Calculated here with SevenNet-l3i5 in SevenNet: lattice parameter b and mean nearest-neighbour distance of 16 crystals of space group C222 that contain oxygen, one row per crystal. The column for mean atomic mass is fixed by each formula and was not calculated.

| crystal | b (Å) | mean atomic mass (u) | mean nearest-neighbour distance (Å) |
|---|---|---|---|
| HfSn3O8 | 10.505 | 55.2 | 2.075 |
| ZrHf2NbO8 | 10.569 | 55.8 | 2.064 |
| TiSn3O8 | 10.310 | 44.3 | 2.023 |
| ZrHfRu2O8 | 10.418 | 50.0 | 2.021 |
| ZrHf2TiO8 | 10.450 | 52.0 | 2.020 |
| Hf3TiO8 | 10.388 | 59.3 | 2.019 |
| ZrTi3O8 | 10.063 | 30.2 | 1.958 |
| ZrTiGe2O8 | 10.045 | 34.4 | 1.944 |
| Zr2TiO6 | 10.487 | 36.3 | 1.893 |
| Zr2GeO6 | 10.277 | 39.0 | 1.854 |
| TiSi3O8 | 8.736 | 21.7 | 1.803 |
| HfSi2O6 | 9.890 | 36.7 | 1.663 |
| Sn2CO6 | 9.060 | 38.4 | 1.638 |
| Ge2CO6 | 8.566 | 28.1 | 1.548 |
| Si2CO6 | 8.162 | 18.2 | 1.486 |
| TiC2O6 | 8.983 | 18.7 | 1.426 |

On the whole, lattice parameter b and mean nearest-neighbour distance rise together. Where the lattice parameter b is larger, the mean nearest-neighbour distance is mostly larger too. An exception is Zr2TiO6 against TiSn3O8. Its lattice parameter b is larger (10.487 Å against 10.310 Å), yet its mean nearest-neighbour distance is smaller (1.893 Å against 2.023 Å). One more exception: Zr2GeO6 has a larger lattice parameter b than ZrTiGe2O8 (10.277 Å against 10.045 Å), and yet its mean nearest-neighbour distance of 1.854 Å is smaller than ZrTiGe2O8's 1.944 Å. Those that contain carbon, 4 in number, average a lattice parameter b of 8.693 Å. For the other crystals the mean is 10.178 Å. Calculations of this type leave open whether all these crystals can be made, and a number of them exist only on paper.